# Surface energy, mean nearest-neighbour distance and work function for films with (110) faces that contain carbon

The table lists the surface energy, mean nearest-neighbour distance and work function of 10 films with (110) faces that contain carbon, calculated with r2SCAN in the unnamed code.

| crystal | crystal structure | film | surface energy (J/m²) | mean nearest-neighbour distance (Å) | work function (eV) |
|---|---|---|---|---|---|
| ZrHfC2(110) | P4/mmm | 9.4 Å | 1.815 | 2.281 | 3.98 |
| Zr2CN(110) | P4/mmm | 9.2 Å | 1.556 | 2.231 | 2.89 |
| Hf2TiC3(110) | I4/mmm | 6.8 Å | 1.794 | 2.196 | 3.96 |
| Hf3CN2(110) | I4/mmm | 9.2 Å | 1.663 | 2.182 | 2.40 |
| HfTaNbC3(110) | I4mm | 4.5 Å | 1.853 | 2.174 | 3.14 |
| Hf3TiC2N2(110) | P4mm | 9.1 Å | 1.575 | 2.150 | 2.90 |
| NbC(110) | rock salt | 6.3 Å | 3.207 | 2.112 | 3.90 |
| HfTi2CN2(110) | I4/mmm | 8.8 Å | 1.365 | 2.080 | 2.93 |
| Ti4CO(110) | I4_1md | 7.4 Å | 2.809 | 2.060 | 3.33 |
| LaC2(110) | I4/mmm | 8.4 Å | 0.646 | 1.742 | 2.25 |

Crystals with a higher surface energy mostly have a larger work function as well. Hf3CN2(110) and HfTi2CN2(110) go against this. Hf3CN2(110) has the higher surface energy (1.663 J/m² against 1.365 J/m²), yet its work function is smaller: 2.40 eV against 2.93 eV. A further counterexample is HfTaNbC3(110) compared with Hf2TiC3(110). Its surface energy is higher (1.853 J/m² against 1.794 J/m²), and its work function is nevertheless smaller (3.14 eV against 3.96 eV).